Calculated electron affinity, minimum direct gap and ionisation energy of films that contain silicon

This table holds 6 films that contain silicon. For each one it gives the electron affinity, minimum direct gap and ionisation energy, as calculated with LDA in ABINIT 10.8.3.

| crystal | crystal structure | film | electron affinity (eV) | minimum direct gap (eV) | ionisation energy (eV) |
|---|---|---|---|---|---|
| Si3H(111) | – | 9 Å, H-capped, H at the surface | 3.99 | 1.7 | 4.99 |
| Si2GeN4(010) | P2_1/m | 5.9 Å | 4.84 | 1.6 | 6.45 |
| Si3F(111) | – | 9 Å, H-capped, F at the surface | 5.90 | 1.2 | 6.65 |
| SiC(10-10) | P6_3mc | 5.3 Å, H-capped | 2.18 | 3.1 | 5.26 |
| Si3Cl(111) | – | 9 Å, H-capped, Cl at the surface | 5.06 | 1.4 | 5.85 |
| Si3Br(111) | – | 9 Å, H-capped, Br at the surface | 4.76 | 1.3 | 5.49 |

The minimum direct gap ranges from 1.2 eV for Si3F(111) to 3.1 eV for SiC(10-10). Crystals with a larger electron affinity mostly have a smaller minimum direct gap. There are exceptions. Compare Si2GeN4(010) and Si3Br(111): electron affinity 4.84 eV and 4.76 eV, minimum direct gap 1.6 eV and 1.3 eV. Here the crystal with the larger electron affinity has the larger minimum direct gap, against the trend.